# The minimum direct gap, ionisation energy and surface energy of films with (10-10) faces

What follows is a table of 9 films with (10-10) faces with their minimum direct gap, ionisation energy and surface energy, each value calculated with PBEsol in VASP 6.6.1.

| crystal | crystal structure | film | minimum direct gap (eV) | ionisation energy (eV) | surface energy (J/m²) |
|---|---|---|---|---|---|
| Pb3Te2Se(10-10) | P-3m1 | 15.5 Å | 0.5 | 4.6 | 0.42 |
| HgSe(10-10) | wurtzite | 7.5 Å | 0.5 | 5.3 | 0.16 |
| CdHgS2(10-10) | P6_3mc | 7.2 Å | 0.8 | 5.7 | 0.34 |
| HgS(10-10) | P3_221 | 8.3 Å | 1.2 | 5.8 | 0.62 |
| GaInO3(10-10) | P6_3/mmc | 8.6 Å | 1.3 | 6.2 | 1.00 |
| Zn2SeS(10-10) | P6_3mc | 13.4 Å | 1.5 | 5.5 | 0.51 |
| AlAgO2(10-10) | P6_3/mmc | 10.0 Å | 2.0 | 5.3 | 1.00 |
| LiAgF2(10-10) | R-3m | 5.1 Å | 2.3 | 5.7 | 0.41 |
| Li2HfF6(10-10) | P-31m | 17.2 Å | 7.6 | 8.8 | 0.28 |

The minimum direct gap and the surface energy do not seem to be connected in any obvious way here.